Crystals of four elements: calculated Fermi velocity, density, density of states near the Fermi level and mean nearest-neighbour distance

Listed below are the Fermi velocity, density, density of states near the Fermi level and mean nearest-neighbour distance of 17 crystals of four elements. All values were calculated at the AM05 level, with VASP used throughout.

| crystal | structure | mean Fermi velocity (×10⁵ m/s) | density (g/cm³) | DOS within 0.2 eV of the Fermi level (states/eV per atom) | mean nearest-neighbour distance (Å) |
|---|---|---|---|---|---|
| TaRuWMo | F-43m | 4.04 | 15.184 | 0.75 | 2.7123 |
| InCuAgIr | Pmmm | 6.80 | 12.966 | 0.27 | 2.7309 |
| InCuAgPt | Pmmm | 7.84 | 12.738 | 0.37 | 2.7705 |
| HfNbCN | P4/mmm | 8.05 | 11.074 | 0.35 | 2.2265 |
| TaVCN | R3m | 4.68 | 10.925 | 0.43 | 2.0979 |
| TiWCN | R3m | 6.32 | 10.872 | 0.34 | 2.1129 |
| TiAlCuIr | F-43m | 2.71 | 9.995 | 0.84 | 2.6128 |
| InNiCuAg | Pmmm | 6.41 | 9.884 | 0.42 | 2.6576 |
| TiAlCuPt | F-43m | 2.56 | 9.838 | 0.39 | 2.6342 |
| MnFeAgGe | F-43m | 4.10 | 8.922 | 0.65 | 2.6014 |
| AlNiCuMo | P4mm | 4.86 | 8.123 | 0.49 | 2.5093 |
| NbMoSiC | P3m1 | 2.78 | 7.349 | 0.69 | 2.2886 |
| NbVCO | P3m1 | 3.04 | 7.253 | 0.49 | 2.1041 |
| TiMoCN | R3m | 5.32 | 7.222 | 0.38 | 2.1075 |
| TiNbCN | R3m | 6.33 | 6.735 | 0.34 | 2.1474 |
| VGeSnC | P3m1 | 2.84 | 5.927 | 0.64 | 2.1239 |
| AlGaAsN | Pmm2 | 4.51 | 4.807 | 0.16 | 2.0919 |

The Fermi velocity and the density of states near the Fermi level are found to change in opposite directions in most cases. InNiCuAg goes against this: its Fermi velocity is higher than that of AlGaAsN (6.41 ×10⁵ m/s against 4.51 ×10⁵ m/s), yet its density of states near the Fermi level is higher (0.42 states/eV per atom against 0.16 states/eV per atom). The extremes of the density of states near the Fermi level are given by TiAlCuIr with 0.84 states/eV per atom at the upper end and by AlGaAsN with 0.16 states/eV per atom at the lower end. The mean density of states near the Fermi level is 0.33 states/eV per atom for the 6 crystals that contain nitrogen and 0.55 states/eV per atom for those that do not.